Minimum direct gaps of crystals of three elements

This page collects calculated minimum direct gaps for 10 crystals of three elements. The calculations were carried out in PySCF 2.15.1 at the PBEsol level. Prior to these calculations, the structures were relaxed with LDA. Mean atomic masses are taken from the formulas and are not results of the calculations.

| crystal | mean atomic mass (u) | minimum direct gap (eV) |
|---|---|---|
| Cd2TeSe (P3m1) | 107.85 | 0.197 |
| GaInN2 (P3m1) | 53.14 | 0.375 |
| Ag3SbS3 (R3c) | 77.36 | 0.687 |
| YInN2 (P3m1) | 57.94 | 0.731 |
| Zn5HgS6 (P3m1) | 59.99 | 0.973 |
| TiSiO4 (Cmmm) | 23.32 | 0.993 |
| InAlN2 (P3m1) | 42.45 | 1.045 |
| HfSiO4 (Cmmm) | 45.10 | 1.724 |
| SrTiO3 (cubic perovskite) | 36.70 | 2.196 |
| Y2SO2 (P-3m1) | 48.37 | 3.288 |

Of all crystals in the table, Cd2TeSe has the smallest minimum direct gap (0.197 eV) and Y2SO2 the largest (3.288 eV). A tendency can be seen for the minimum direct gap to be smaller in crystals whose mean atomic mass is higher.

Y2SO2 and TiSiO4 go against this. Although the mean atomic mass of Y2SO2 (48.37 u) is higher than that of TiSiO4 (23.32 u), a larger minimum direct gap is obtained for Y2SO2: 3.288 eV against 0.993 eV. A mean minimum direct gap of 2.050 eV is found for the 4 crystals that contain oxygen, compared with 0.668 eV for the rest.